The density of states near the Fermi level and substitution energy in this table came from PBE calculations run in GPAW, one for each of the 7 indium-doped crystals.

```json
[
  {"crystal": "Zr3Cu4Si2", "crystal structure": "P-62m", "defect": "In-doped, cell of 27 atoms", "DOS within 0.4 eV of the Fermi level (states/eV per atom)": 0.43, "substitution energy (eV)": 1.950},
  {"crystal": "CaLi4CdGe2", "crystal structure": "R-3m", "defect": "In-doped, cell of 32 atoms", "DOS within 0.4 eV of the Fermi level (states/eV per atom)": 0.25, "substitution energy (eV)": 0.511},
  {"crystal": "Ta2Ga3", "crystal structure": "P4/m", "defect": "In-doped, cell of 30 atoms", "DOS within 0.4 eV of the Fermi level (states/eV per atom)": 0.47, "substitution energy (eV)": 0.730},
  {"crystal": "Cd3Se2S", "crystal structure": "P-3m1", "defect": "In-doped, cell of 24 atoms", "DOS within 0.4 eV of the Fermi level (states/eV per atom)": 0.08, "substitution energy (eV)": -0.271},
  {"crystal": "TiCrO4", "crystal structure": "Cmmm", "defect": "In-doped, cell of 24 atoms", "DOS within 0.4 eV of the Fermi level (states/eV per atom)": 0.34, "substitution energy (eV)": 5.643},
  {"crystal": "VCo2Si6", "crystal structure": "P-3m1", "defect": "In-doped, cell of 36 atoms", "DOS within 0.4 eV of the Fermi level (states/eV per atom)": 0.48, "substitution energy (eV)": 1.245},
  {"crystal": "Ge2Sn", "crystal structure": "P3m1", "defect": "In-doped, cell of 24 atoms", "DOS within 0.4 eV of the Fermi level (states/eV per atom)": 0.14, "substitution energy (eV)": 0.239}
]
```

In-doped TiCrO4 stood out with the highest substitution energy of the set, 5.643 eV, and In-doped Cd3Se2S with the lowest substitution energy, -0.271 eV. When we lined up substitution energy against density of states near the Fermi level, the crystals with a higher substitution energy mostly had a higher density of states near the Fermi level too, though not in every case. In-doped TiCrO4 and In-doped Ta2Ga3 were among the cases that broke the trend. With 5.643 eV, In-doped TiCrO4 had a substitution energy that was higher than the 0.730 eV of In-doped Ta2Ga3, and still its density of states near the Fermi level of 0.34 states/eV per atom was lower than the 0.47 states/eV per atom of In-doped Ta2Ga3. The defects were neutral, and their energies were for atoms exchanged with the pure elements.